## Maximum atomic spin moment and band gap for a set of crystals that contain zinc

The following table gathers calculated maximum atomic spin moment and band gap for 9 crystals that contain zinc. The calculations were performed in VASP at the HSEsol level. All structures had been relaxed beforehand at the PBE level.

| crystal | max. spin moment of an atom (μB) | band gap (eV) |
|---|---|---|
| ZnCo3F8 (P2/m) | 2.79 | 4.4 |
| MnZnCo2F8 (Pm) | 4.64 | 4.2 |
| Mn2ZnCoF8 (P2/m) | 4.65 | 4.0 |
| Mn3ZnF8 (P2/m) | 4.65 | 3.6 |
| MnZnCd2S4 (Cm) | 4.48 | 2.0 |
| ZnCr2S4 (spinel) | 3.11 | 1.6 |
| MnZnSb2O7 (C2) | 4.57 | 1.6 |
| MnZnCd2Te4 (Cm) | 4.50 | 1.4 |
| ZnCr2Se4 (spinel) | 3.21 | 1.1 |

Knowing the band gap of a crystal in this set would tell one little about its maximum atomic spin moment. The 6 crystals that contain manganese have a mean maximum atomic spin moment of 4.58 μB, the remainder one of 3.04 μB.